This table gives calculated values, not measured ones: the maximum gap near the Fermi level and maximum atomic spin moment of 7 point defects in crystals that contain nitrogen, obtained with PBE in VASP.

| crystal | crystal structure | defect | max. gap near the Fermi level (eV) | max. spin moment of an atom (μB) |
|---|---|---|---|---|
| Mg2SiGeN4 | Pc | Mg-on-Ge antisite, cell of 32 atoms | 3.1 | 0.2 |
| ScAlN2 | P3m1 | far pair of S dopants, cell of 36 atoms | 2.6 | 0.2 |
| Si2GeN4 | P2_1/m | 6.25% C | 2.2 | 0.4 |
| AlN | P6_3/mmc | Er-doped, cell of 32 atoms | 1.7 | 2.8 |
| TaNbAl2N4O2 | P1 | 6.25% C | 1.4 | 0.3 |
| Al3Ga2InN6 | P1 | Fe-doped, cell of 36 atoms | 1.1 | 3.8 |
| AlGa3In4N8 | P-4 | N interstitial, cell of 33 atoms | 0.2 | 0.4 |

The N interstitial in AlGa3In4N8 marks the lower end of the maximum gap near the Fermi level values with 0.2 eV, and the Mg-on-Ge antisite in Mg2SiGeN4 the upper end with 3.1 eV. Ranking the crystals by maximum atomic spin moment and by maximum gap near the Fermi level gives broadly opposite orders, with a larger maximum atomic spin moment usually meaning a smaller maximum gap near the Fermi level. Si2GeN4 with 6.25% C departs from this tendency: its maximum atomic spin moment is larger than that of TaNbAl2N4O2 with 6.25% C (0.4 μB against 0.3 μB), yet its maximum gap near the Fermi level is larger (2.2 eV against 1.4 eV).